**Crystals that contain silver, calculated transverse speed of sound and Poisson's ratio**

For 10 crystals that contain silver we calculated the transverse speed of sound and Poisson's ratio with MACE-MPA-0 in MACE 0.3.16. The values are set out in the following table.

```
crystal,transverse speed of sound (km/s),Poisson's ratio
Ga2CuAgO4 (P-6m2),2.8,0.33
Nb2Co3Ag (R-3m),2.4,0.36
Zn2GaAgS4 (Ama2),2.2,0.35
Cu3Ag3Pt (Cmcm),1.8,0.36
La2AgIrSb2 (R3m),1.7,0.34
LiGa2Ag (P2/m),1.6,0.35
AlInAg2Te4 (P222_1),1.5,0.35
NiCuAg4Sb2 (Pmm2),1.3,0.42
InAgSn2 (P-6m2),1.0,0.41
AgBi3 (Cu3Au type),0.8,0.43
```

The transverse speed of sound ranges from 0.8 km/s for AgBi3 to 2.8 km/s for Ga2CuAgO4. The data suggest that the Poisson's ratio is generally lower for crystals with a higher transverse speed of sound. This does not hold for every pair. Nb2Co3Ag has the higher transverse speed of sound (2.4 km/s against 1.7 km/s for La2AgIrSb2), yet its Poisson's ratio is higher: 0.36 against 0.34. Averaged over the 3 crystals that contain gallium, the transverse speed of sound is 2.2 km/s. For the others the mean is 1.5 km/s.